# Calculated maximum atomic spin moment, volume per atom and formation energy of crystals that contain copper

For 15 crystals that contain copper, the maximum atomic spin moment, volume per atom and formation energy were calculated with VASP 6.6.1 at the PBE level and are given in the table. Values of the mean atomic mass follow from the composition and were not obtained from the calculations.

<table>
<tr><th>crystal</th><th>structure</th><th>max. spin moment of an atom (μB)</th><th>volume per atom (Å³)</th><th>formation energy (eV/atom)</th><th>mean atomic mass (u)</th></tr>
<tr><td>Be3CuO4</td><td>Amm2</td><td>0.6</td><td>8.48</td><td>−2.054</td><td>19.3</td></tr>
<tr><td>Fe6NiCu</td><td>P4/mmm</td><td>2.6</td><td>11.71</td><td>0.079</td><td>57.2</td></tr>
<tr><td>Co2Ni2Cu3Pd</td><td>Pmm2</td><td>1.8</td><td>11.90</td><td>0.049</td><td>66.5</td></tr>
<tr><td>V3Cu3B</td><td>Fd-3m</td><td>0.0</td><td>12.19</td><td>0.013</td><td>50.6</td></tr>
<tr><td>Zn5CuO6</td><td>P-4m2</td><td>0.6</td><td>12.31</td><td>−1.244</td><td>40.5</td></tr>
<tr><td>CoCu6Pt</td><td>P-6m2</td><td>1.6</td><td>12.46</td><td>0.045</td><td>79.4</td></tr>
<tr><td>Mn2Cu7P3</td><td>P-3c1</td><td>2.7</td><td>12.67</td><td>−0.024</td><td>54.0</td></tr>
<tr><td>Fe2Cu19Au7</td><td>P4mm</td><td>2.8</td><td>13.54</td><td>−0.018</td><td>96.4</td></tr>
<tr><td>Lu6Fe7Cu16</td><td>Fm-3m</td><td>2.7</td><td>14.91</td><td>−0.065</td><td>84.7</td></tr>
<tr><td>Mn5CuAu4</td><td>Imma</td><td>3.9</td><td>15.89</td><td>0.059</td><td>112.6</td></tr>
<tr><td>Ba2Tl2CuO6</td><td>I4/mmm</td><td>0.1</td><td>16.49</td><td>−1.428</td><td>76.6</td></tr>
<tr><td>MnCu3Sb2</td><td>P4mm</td><td>3.6</td><td>17.14</td><td>0.055</td><td>81.5</td></tr>
<tr><td>Ca3Co3Cu5Sn4</td><td>Cc</td><td>1.0</td><td>18.20</td><td>−0.199</td><td>72.6</td></tr>
<tr><td>Y5VCu5</td><td>Cmcm</td><td>2.3</td><td>21.29</td><td>−0.138</td><td>73.9</td></tr>
<tr><td>CrCuPb2Bi</td><td>P4_2/mnm</td><td>3.6</td><td>25.12</td><td>0.322</td><td>147.8</td></tr>
</table>

CrCuPb2Bi has the highest formation energy (0.322 eV/atom) and Be3CuO4 the lowest (−2.054 eV/atom). Crystals with a higher formation energy mostly also have a larger maximum atomic spin moment.

V3Cu3B has a higher formation energy than Ca3Co3Cu5Sn4 (0.013 eV/atom against −0.199 eV/atom), but its maximum atomic spin moment is smaller (0.0 μB against 1.0 μB). For the 3 crystals that contain oxygen, the mean formation energy is −1.575 eV/atom. The rest have a mean of 0.015 eV/atom. The calculated densities are expected to be slightly low, since PBE usually gives volumes slightly larger than measured.